Using UPET 0.3.1 at the PET-MAD-S 1.6 level, we calculated the longitudinal speed of sound, minimum optical phonon frequency and elastic constant C11 of 19 crystals of space group P-4m2. The results are tabulated below.

```
crystal,longitudinal speed of sound (km/s),min. optical phonon at Γ (cm⁻¹),C11 (GPa)
NaIn3Sb2Te2,2.835,26.74,57.6
Hg4Te3Se,2.659,18.55,60.1
Mg4Te3S,4.094,45.31,62.7
Hg6Te5S,2.740,17.85,63.0
ZnCdTe2,3.439,48.23,70.3
InAlSb2,3.916,49.01,81.5
InCuSe2,3.916,53.57,96.5
Al4Sb3As,4.835,61.52,100.4
CdZnS2,4.647,68.94,103.2
Ga2SbAs,4.354,72.35,109.2
AlInAs2,4.694,76.83,111.4
Al2SbP,5.635,102.80,115.8
Ca2CdSe2F2,4.623,59.89,117.5
ScAlP2,6.422,113.79,120.9
SiGe3,5.234,93.27,133.6
Al4As3P,6.097,87.05,134.1
Al4AsP3,7.111,100.82,145.8
Ge3C,5.715,123.64,176.5
Ca3Hf3Si2C2,5.447,59.88,205.8
```

There is a broad tendency for a higher longitudinal speed of sound to go with a higher minimum optical phonon frequency. For Ca3Hf3Si2C2 and Ga2SbAs the pattern is reversed: Ca3Hf3Si2C2 has the higher longitudinal speed of sound (5.447 km/s vs 4.354 km/s) but the lower minimum optical phonon frequency (59.88 cm⁻¹ vs 72.35 cm⁻¹).